Results for crystals of the CsCl type: transverse speed of sound, elastic constant C11 and entropy at 298 K

We computed transverse speed of sound, elastic constant C11 and entropy at 298 K with LDA in VASP 6.6.1 for 17 crystals of the CsCl type, and the table gives the results.

\begin{tabular}{lrrr}
\hline
crystal & transverse speed of sound (km/s) & C11 (GPa) & entropy at 298 K (J/(K·mol of atoms)) \\
\hline
AlCo & 4.36 & 321.9 & 21 \\
AlRu & 3.82 & 360.0 & 25 \\
AlNi & 3.65 & 240.0 & 25 \\
AlRh & 3.51 & 331.1 & 25 \\
VMo & 3.03 & 440.3 & 26 \\
MgRh & 3.01 & 203.3 & 29 \\
BePd & 2.90 & 280.4 & 24 \\
AlIr & 2.72 & 344.7 & 27 \\
MgAg & 2.30 & 101.0 & 37 \\
YAg & 2.13 & 115.6 & 47 \\
YRh & 2.13 & 175.9 & 39 \\
CaPd & 1.84 & 85.3 & 41 \\
CaHg & 1.78 & 71.5 & 47 \\
CaTl & 1.77 & 60.3 & 47 \\
SrHg & 1.53 & 57.3 & 53 \\
MgHg & 1.28 & 72.2 & 45 \\
MgTl & 0.85 & 48.4 & 48 \\
\hline
\end{tabular}

For most of these crystals, a higher transverse speed of sound goes along with a lower entropy at 298 K. The tendency does not hold for AlRu compared with BePd. Although the transverse speed of sound of AlRu is higher, at 3.82 km/s against 2.90 km/s, its entropy at 298 K of 25 J/(K·mol of atoms) is higher than the 24 J/(K·mol of atoms) of BePd. In the series AlCo 4.36 km/s, AlRh 3.51 km/s, AlIr 2.72 km/s, only one element changes, moving down its group, and the transverse speed of sound falls at every step. The 5 crystals that contain aluminium have a mean transverse speed of sound of 3.61 km/s, and the others one of 2.05 km/s.